**Results for crystals that contain platinum, net spin moments per atom**

For 18 crystals that contain platinum, the net spin moments per atom were computed with PBEsol in SIESTA 5.4.2. The table shows them. The crystal structures had been relaxed with PBE before these calculations. The mean atomic mass in the table is not a calculated result. It follows from the formula.

| crystal | structure | mean atomic mass (u) | net moment per atom (μB) |
|---|---|---|---|
| FePdPt | Cm | 119.1 | 1.27 |
| VPt3 | Cu3Au type | 159.0 | 0.31 |
| FeNiPt | Cm | 103.2 | 1.31 |
| NiPdPt2 | Pmmm | 138.8 | 0.41 |
| Fe3CoNi4Pt4 | Pmm2 | 103.5 | 1.26 |
| CoCuAuPt | Pmm2 | 128.6 | 0.57 |
| Fe4CoNi4Pt | Pm | 71.2 | 1.55 |
| MnCoPd3Pt3 | P-4m2 | 127.3 | 0.94 |
| Ni2PdPt | R-3m | 104.7 | 0.51 |
| Fe4Ni3PdPt4 | P1 | 107.2 | 1.31 |
| Fe5Co3Pt2 | P4/mmm | 84.6 | 2.04 |
| Fe7Co5NiPt | Amm2 | 67.1 | 2.12 |
| MnPt3 | Cu3Au type | 160.0 | 1.05 |
| Fe2Ni9Pt | P4/mmm | 69.6 | 0.98 |
| Cs2MnPtI6 | P-3m1 | 127.7 | 0.33 |
| Ni3Pt2 | C2/m | 113.2 | 0.58 |
| NiPt | R-3m | 126.9 | 0.53 |
| Fe4Co3Pt | P4/mmm | 74.4 | 2.12 |

For the 9 crystals that contain iron, the net spin moment per atom averages 1.55 μB. The remaining crystals average 0.58 μB. In most cases, the crystal with the larger net spin moment per atom has the lower mean atomic mass. MnPt3 and Ni2PdPt go against this. The net spin moment per atom of MnPt3 is larger (1.05 μB against 0.51 μB), but its mean atomic mass is higher (160.0 u against 104.7 u). Fe4Ni3PdPt4 is another exception. Its net spin moment per atom is larger than that of Fe2Ni9Pt (1.31 μB against 0.98 μB), yet its mean atomic mass is higher (107.2 u against 69.6 u).